The table lists minimum direct gaps for 11 crystals that contain iodine, calculated with AM05 in VASP. Structures were relaxed beforehand with PBEsol. Only the mean atomic mass is not computed here. It is derived from the formula. Calculations like these leave open whether each crystal can be made. A few have never existed outside of paper.

\begin{tabular}{lrrr}
\hline
crystal & structure & mean atomic mass (u) & minimum direct gap (eV) \\
\hline
Tl3IBr2 & P-6m2 & 150 & 1.7 \\
TlPbI2Br & Pmmm & 149 & 1.3 \\
TlPbI2Br & P2\_1/m & 149 & 1.8 \\
TlPbI2Br & P4/mmm & 149 & 1.1 \\
CsPbI3 & Pnma & 144 & 2.5 \\
CsPbI3 & Amm2 & 144 & 1.4 \\
CsPbI3 & cubic perovskite & 144 & 1.2 \\
PbIF & P4/nmm & 118 & 1.9 \\
CsRbIBr & P4/mmm & 106 & 4.0 \\
Sr2IN & R-3m & 79 & 1.9 \\
CaH12I2O6 & P321 & 19 & 3.5 \\
\hline
\end{tabular}

As a rule, though not without exceptions, a crystal with a higher mean atomic mass has a smaller minimum direct gap. The comparison between Tl3IBr2 and CsPbI3 (cubic perovskite) breaks the pattern. The mean atomic mass is 150 u for Tl3IBr2 and 144 u for CsPbI3 (cubic perovskite), but the minimum direct gap of Tl3IBr2, 1.7 eV, is larger than the 1.2 eV found for CsPbI3 (cubic perovskite). The 7 crystals that contain lead have a mean minimum direct gap of 1.6 eV. The others average 2.8 eV. The minimum direct gap spans 1.1 eV (TlPbI2Br (P4/mmm)) to 4.0 eV (CsRbIBr).